# Calculated density of states near the Fermi level and formation energy of crystals of space group Cm

For 13 crystals of space group Cm, the density of states near the Fermi level and formation energy were calculated in GPAW 26.7.0 with PBE, and the table collects the results. The mean atomic mass was not a calculated result but followed from the formula.

| crystal | mean atomic mass (u) | DOS within 0.2 eV of the Fermi level (states/eV per atom) | formation energy (eV/atom) |
|---|---|---|---|
| InB4P5 | 31 | 0.06 | -0.1602 |
| In4P3Cl3 | 66 | 0.15 | -0.4568 |
| B3PN2 | 15 | 0.21 | -0.5091 |
| GePb3C6 | 77 | 0.28 | 0.8921 |
| SrHfP6 | 56 | 0.28 | -0.4325 |
| SrMg2Al2 | 38 | 0.42 | -0.0960 |
| Sb4P3Cl3 | 69 | 0.42 | -0.1947 |
| Ga4Se2SI | 74 | 0.42 | -0.3422 |
| SrHfSb6 | 125 | 0.47 | -0.1834 |
| BaMg2Al2 | 48 | 0.53 | -0.0980 |
| NbAsI | 98 | 0.56 | -0.2365 |
| Ni3Au2Sb2 | 116 | 0.58 | -0.0796 |
| Ni3Au2Sn2 | 115 | 0.65 | -0.0906 |

On the whole, the mean atomic mass rose with the density of states near the Fermi level, though not in every case. BaMg2Al2 and GePb3C6 went against this. BaMg2Al2 had the higher density of states near the Fermi level, 0.53 states/eV per atom against 0.28 states/eV per atom, but its mean atomic mass, 48 u, was lower than the 77 u of GePb3C6. For the crystals that contain phosphorus, 5 in all, the mean density of states near the Fermi level came to 0.22 states/eV per atom. The others averaged 0.49 states/eV per atom.